# Computed values of mean nearest-neighbour distance and elastic constant C12 for crystals of four elements

Calculations with PET-OMat-S in UPET 0.3.1 give the mean nearest-neighbour distance and elastic constant C12 listed below for 8 crystals of four elements.

| crystal | mean nearest-neighbour distance (Å) | C12 (GPa) |
|---|---|---|
| Cs2BaHfS4 (P-3m1) | 2.9859 | 23.68 |
| CuAuSnBi (P3m1) | 2.7306 | 64.83 |
| SrCoAgAs2 (P4/nmm) | 2.6238 | 49.75 |
| AlGaAsP3 (P3m1) | 2.3896 | 55.72 |
| GaInBP3 (P3m1) | 2.2117 | 48.01 |
| Ba2VNiO6 (P4/mmm) | 2.1115 | 82.34 |
| Ti2MoCN2 (I4mm) | 2.0947 | 233.37 |
| MgAl4CoO8 (F-43m) | 1.9399 | 144.50 |

As a general tendency, the mean nearest-neighbour distance is smaller where the elastic constant C12 is higher. The tendency does not hold for every pair. For CuAuSnBi, the elastic constant C12 is higher than for GaInBP3 (64.83 GPa and 48.01 GPa), but the mean nearest-neighbour distance is larger (2.7306 Å and 2.2117 Å). Of all crystals listed, Ti2MoCN2 has the highest elastic constant C12 (233.37 GPa), while Cs2BaHfS4 has the lowest (23.68 GPa).